## Computed values for crystals of space group Pmn2_1: band gaps

With PBE in ABINIT, the band gaps were calculated for 9 crystals of space group Pmn2_1. The results are listed in the table. A separate method, PBEsol, was used earlier to relax the structures. No calculation gives the mean atomic mass. It is read from the formula.

<table>
<tr><th>crystal</th><th>band gap (eV)</th><th>mean atomic mass (u)</th></tr>
<tr><td>In2AsP</td><td>0.2</td><td>83.88</td></tr>
<tr><td>ScVAlAs</td><td>0.0</td><td>49.45</td></tr>
<tr><td>Zr2SiPb</td><td>0.0</td><td>104.43</td></tr>
<tr><td>GaAlN2</td><td>3.0</td><td>31.18</td></tr>
<tr><td>Cd2SeS</td><td>0.8</td><td>83.96</td></tr>
<tr><td>GaInAsP</td><td>0.5</td><td>72.61</td></tr>
<tr><td>Ga2AsP</td><td>0.9</td><td>61.34</td></tr>
<tr><td>SnSiO4</td><td>2.0</td><td>35.13</td></tr>
<tr><td>Ga4AgAu</td><td>0.0</td><td>97.29</td></tr>
</table>

A tendency is seen between mean atomic mass and band gap. Where the mean atomic mass is higher, the band gap is mostly smaller. Cd2SeS is an exception. Its mean atomic mass is higher than that of ScVAlAs (83.96 u against 49.45 u). Yet its band gap, 0.8 eV, is larger than that of ScVAlAs, 0.0 eV.

It is known that PBE usually gives band gaps smaller than those measured.